Volume per atom, minimum direct gap and formation energy across crystals that contain carbon

These are calculated values, not measured ones: volume per atom, minimum direct gap and formation energy for 8 crystals that contain carbon, computed with r2SCAN-L using VASP 6.6.1.

| crystal | structure | volume per atom (Å³) | minimum direct gap (eV) | formation energy (eV/atom) |
|---|---|---|---|---|
| LiAlC2O6 | R-3 | 8.62 | 5.487 | -2.03 |
| KAlC2O6 | R-3 | 11.37 | 5.247 | -2.03 |
| RbAlC2O6 | R-3 | 12.14 | 5.144 | -2.02 |
| CsAlC2O6 | R-3 | 13.08 | 5.081 | -2.01 |
| HfTi2SiC4 | P3m1 | 13.05 | 1.024 | -0.31 |
| Zr2HfSiC4 | P3m1 | 14.80 | 1.405 | -0.30 |
| Al4C3 | R-3m | 11.38 | 2.232 | -0.26 |
| Ga4C3 | R-3m | 12.46 | 1.175 | 0.43 |

Zr2HfSiC4 has the largest volume per atom in the table at 14.80 Å³, and LiAlC2O6 the smallest volume per atom at 8.62 Å³. The minimum direct gap and the volume per atom tend to move in opposite directions in this table. An exception to this is CsAlC2O6 compared with Ga4C3. Its minimum direct gap is larger (5.081 eV against 1.175 eV), and still its volume per atom (13.08 Å³) is larger than that of Ga4C3 (12.46 Å³). The volume per atom rises steadily down the group in KAlC2O6 11.37 Å³, RbAlC2O6 12.14 Å³, CsAlC2O6 13.08 Å³.